## Table of volume per atom, estimated Vickers hardness and bulk modulus for crystals of space group Cm

This table gives 12 crystals of space group Cm with their volume per atom, estimated Vickers hardness and bulk modulus, calculated in tblite 0.8.0 with GFN1-xTB.

```
crystal	volume per atom (Å³)	estimated Vickers hardness (GPa)	bulk modulus (GPa)
AlB3P2N2	10.490	14	163.17
Ga6SbAs5	24.860	4	55.94
Ge3Sn	26.125	4	67.84
Al4Ga2As5P	22.216	5	64.61
Al2Ga2InAsP4	22.614	5	69.49
Al3Ga3AsP5	21.992	5	63.06
AlGa3SbAs2P	24.126	4	60.96
Si3GeSn4	27.423	3	60.77
Si3Ge5Sn4	26.122	4	67.77
Si7GeSn4	25.291	4	72.17
Al4GaAs5	22.100	4	64.51
Al2AsP	21.465	5	68.91
```

Of all entries, Si3GeSn4 has the largest volume per atom, 27.423 Å³, and AlB3P2N2 the smallest volume per atom, 10.490 Å³. Volume per atom tends to be smaller where estimated Vickers hardness is higher. Compare Al2Ga2InAsP4 and Al4GaAs5. Al2Ga2InAsP4 has a higher estimated Vickers hardness (5 GPa vs 4 GPa), but its volume per atom is larger: 22.614 Å³ vs 22.100 Å³. For the 7 crystals that contain aluminium, mean volume per atom is 20.715 Å³. For all others it is 25.964 Å³.